The table lists minimum optical phonon frequency and band gap for 6 elemental crystals. All values were calculated with r2SCAN+D3(BJ) in VASP.

| crystal | min. optical phonon at Γ (cm⁻¹) | band gap (eV) |
|---|---|---|
| Se (P4_2/mnm) | -43.23 | 0.00 |
| As (R-3m) | 186.72 | 0.00 |
| Se (P3_121) | 107.00 | 1.11 |
| S (P3_221) | 20.85 | 2.22 |
| S (P3_121) | 117.00 | 2.23 |
| N (C2/c) | 54.85 | 7.76 |

The band gap and the minimum optical phonon frequency show no clear relation here.

Read negative values in the phonon table as imaginary frequencies. Any imaginary frequency marks the structure as unstable in this form.